What this table holds is the maximum gap near the Fermi level and maximum atomic spin moment of 12 point defects in crystals that contain silicon. None of it is measured: every value comes from r2SCAN calculations run in VASP. All crystal structures had been relaxed with LDA before these calculations were run.

| crystal | crystal structure | defect | max. gap near the Fermi level (eV) | max. spin moment of an atom (μB) |
|---|---|---|---|---|
| La2Si3O9 | P6_3/m | Ga-doped, cell of 28 atoms | 5.0 | 0.121 |
| SiGeO4 | Pc | Ga-doped, cell of 24 atoms | 4.9 | 0.200 |
| SiGeN2O | Cc | 25% Al | 4.3 | 0.201 |
| SiO2 | P3_221 | Si vacancy, cell of 26 atoms | 4.3 | 0.835 |
| Si3N4 | P31c | C-doped, cell of 28 atoms | 3.2 | 0.389 |
| SnSiO4 | Cmmm | Si vacancy, cell of 23 atoms | 3.1 | 0.526 |
| Mg2SiSnN4 | I-4 | Mg-on-Si antisite, cell of 32 atoms | 2.5 | 0.269 |
| Si3Ge3N8 | R3 | Ge vacancy, cell of 27 atoms | 2.3 | 0.568 |
| Si2GeN4 | R3m | In-doped, cell of 28 atoms | 1.8 | 0.163 |
| Si5GeN8 | I-4 | Bi-doped, cell of 28 atoms | 1.6 | 0.154 |
| Ag2SiTeO6 | R3 | Bi-doped, cell of 40 atoms | 1.1 | 0.138 |
| SiGeSnN4 | P2_1/m | Ge vacancy, cell of 27 atoms | 0.8 | 0.701 |

Of all the crystals here, the maximum atomic spin moment is largest for the Si vacancy in SiO2 (0.835 μB) and smallest for Ga-doped La2Si3O9 (0.121 μB). As far as this table goes, the maximum gap near the Fermi level and the maximum atomic spin moment have no clear connection.